# Calculated effective hole mass, maximum zone-centre phonon frequency without LO shift and minimum optical phonon frequency for crystals that contain silicon

Below are calculated effective hole mass, maximum zone-centre phonon frequency without LO shift and minimum optical phonon frequency for 11 crystals that contain silicon. Method: PBE, program: GPAW 26.7.0.

| crystal | hole mass (mₑ) | max. phonon at Γ, no LO shift (cm⁻¹) | min. optical phonon at Γ (cm⁻¹) |
|---|---|---|---|
| MgSiO3 (R3c) | 1.8 | 807.2 | 269.55 |
| HfSiO4 (Cmmm) | 1.7 | 831.5 | 147.12 |
| SnSiO4 (Cmmm) | 1.4 | 803.8 | 142.62 |
| TiNiSi (half-Heusler) | 1.1 | 330.4 | 295.07 |
| TiPtSi (half-Heusler) | 0.8 | 283.0 | 247.74 |
| Ti3Pt3SiGe2 (I-4m2) | 0.7 | 320.8 | 88.27 |
| Si5GeC6 (P3m1) | 0.6 | 909.0 | 116.12 |
| Si3PbC4 (P3m1) | 0.6 | 887.6 | 87.23 |
| Si7Ge (P-4m2) | 0.2 | 492.9 | 101.79 |
| Si5Ge (Pmma) | 0.2 | 491.6 | 82.49 |
| SiGe (P2_1/m) | 0.1 | 474.9 | 79.96 |

The effective hole mass runs from 0.1 mₑ for SiGe up to 1.8 mₑ for MgSiO3. Crystals with a higher minimum optical phonon frequency mostly have a larger effective hole mass as well, though not in every case. This does not hold for TiNiSi and HfSiO4, though: the minimum optical phonon frequency of TiNiSi is higher (295.07 cm⁻¹ compared with 147.12 cm⁻¹), yet its effective hole mass is smaller than that of HfSiO4 (1.1 mₑ compared with 1.7 mₑ).